**Computed band gap and effective electron mass for crystals of space group Pm that contain selenium**

For 8 crystals of space group Pm that contain selenium, we calculated the band gap and effective electron mass with rev-vdW-DF2, using Quantum ESPRESSO. The results are collected in the table below. The mean atomic mass needs no calculation, since it follows from the chemical formula alone.

| crystal | band gap (eV) | electron mass (mₑ) | mean atomic mass (u) |
|---|---|---|---|
| In2Sb2SeS | 0.802 | 0.841 | 97 |
| WMo3Se4S4 | 0.752 | 0.639 | 76 |
| WMo3Te4Se4 | 0.605 | 0.549 | 108 |
| InSbSe | 0.717 | 0.477 | 105 |
| Ge8TeSe4S3 | 0.723 | 0.246 | 70 |
| Ge7SnSe6S2 | 0.603 | 0.240 | 73 |
| Ge5Sn3TeSe7 | 0.554 | 0.227 | 87 |
| Pb8Te3Se4S | 0.322 | 0.132 | 149 |

The band gap ranges from 0.322 eV for Pb8Te3Se4S to 0.802 eV for In2Sb2SeS. In general, the effective electron mass is larger where the band gap is larger, with some exceptions. Ge8TeSe4S3 runs against this trend. Its band gap is larger than that of WMo3Te4Se4 (0.723 eV against 0.605 eV), yet its effective electron mass is smaller (0.246 mₑ against 0.549 mₑ).